**Band gaps computed for crystals of space group P4_2/mnm**

Here are 7 crystals of space group P4_2/mnm with their band gaps. The values were calculated with LDA, using FLEUR. The crystal structures themselves had been relaxed beforehand with a different method, PBEsol. Only the mean atomic mass is not a calculated value here. It is taken from the formula of each crystal.

```
crystal  band gap (eV)  mean atomic mass (u)
HfO2             3.831                    70
ZrO2             3.528                    41
MgO              3.365                    20
TiO2             1.809                    27
ZnO              0.735                    41
WO2              0.000                    72
VO2              0.000                    28
```

Take TiO2 1.809 eV, ZrO2 3.528 eV, HfO2 3.831 eV. Only one element is replaced each time, by the next one down the same group, and the band gap goes up at each step. I could not find any clear connection between the mean atomic mass and the band gap in these crystals.